Calculated values: elastic constant C13 and elastic constant C12 of crystals of space group I4_1/amd

Calculation setup: PET-MAD-S 1.6, code UPET. The table gives elastic constant C13 and elastic constant C12 for 12 crystals of space group I4_1/amd. Note on the mass column: it is determined by the formula and involves no calculation.

```
crystal  C13 (GPa)  C12 (GPa)  mean atomic mass (u)
SrWO4           38       27.7                 55.91
BaLi4P2         12        2.6                 32.43
TiRu2          197      200.1                 83.34
CaWO4           47       34.7                 47.99
La2BiTe         15       13.6                153.60
HfO2           137      103.0                 70.16
SiO2           144      107.0                 20.03
ZrTiC2          98       89.4                 40.78
ZrO2           136      114.1                 41.07
ScInN2         135      124.0                 46.95
NbCu            95      222.9                 78.23
WPbO4           46       35.5                 75.84
```

There is a positive tendency between elastic constant C13 and elastic constant C12. Where the elastic constant C13 is higher, the elastic constant C12 is mostly higher too. Compare HfO2 with NbCu: elastic constant C13 137 GPa against 95 GPa, so HfO2 has the higher elastic constant C13. Its elastic constant C12, 103.0 GPa, is still lower than the 222.9 GPa of NbCu. Elastic constant C12 ranges from 2.6 GPa for BaLi4P2 to 222.9 GPa for NbCu.